### Mean nearest-neighbour distance, bulk modulus and Young's modulus of crystals of three elements

This table gives calculated values of the mean nearest-neighbour distance, bulk modulus and Young's modulus for 18 crystals of three elements, obtained with MACE-MPA-0 in MACE 0.3.16. Unlike the calculated properties, the mean atomic mass requires nothing beyond the formula.

```
crystal             mean nearest-neighbour distance (Å)  mean atomic mass (u)  bulk modulus (GPa)  Young's modulus (GPa)
Al2In5Sb7 (R3m)                                    2.78                105.74                  42                   48.4
Hg3SeS2 (Cm)                                       2.62                124.14                  44                   36.5
Mg3Se2S (Cmc2_1)                                   2.52                 43.82                  48                   46.1
InTlP2 (R3m)                                       2.59                 95.29                  64                   56.2
Ga7As3P4 (R3m)                                     2.41                 59.77                  75                  101.5
CeNi4Ge (Cmmm)                                     2.50                 74.59                 151                  157.8
Hg2Ir2O7 (Fd-3m)                                   2.05                 81.60                 160                  174.7
ZrTaSi (Ima2)                                      2.69                100.09                 161                  222.3
LaSc2N3 (P-3m1)                                    2.35                 45.14                 166                  263.4
YTaMo4 (F-43m)                                     2.84                108.94                 171                  138.9
Zr4AlN3 (P6_3/mmc)                                 2.37                 54.24                 174                  242.8
WSiC2 (R3m)                                        1.92                 58.99                 176                  224.5
Hf2CO (R-3m)                                       2.27                 96.25                 213                  281.8
FePd3Pt4 (P-4m2)                                   2.74                144.43                 218                  197.8
Zr2CrN3 (I4/mmm)                                   2.15                 46.08                 232                  277.8
HfTi2N3 (P2/m)                                     2.15                 52.71                 256                  361.2
Ta3V3N4 (P4mm)                                     2.08                 75.17                 265                  291.8
TiMo3N4 (P6_3/mmc)                                 2.16                 48.97                 384                  461.5
```

Of the crystals listed, TiMo3N4 has the highest bulk modulus, 384 GPa, and Al2In5Sb7 has the lowest, 42 GPa. With some exceptions, the crystals with higher Young's moduli are also those with higher bulk moduli. LaSc2N3 and FePd3Pt4 run against this tendency. Although the Young's modulus of LaSc2N3 is higher, 263.4 GPa as against 197.8 GPa, its bulk modulus (166 GPa) is lower than that of FePd3Pt4 (218 GPa).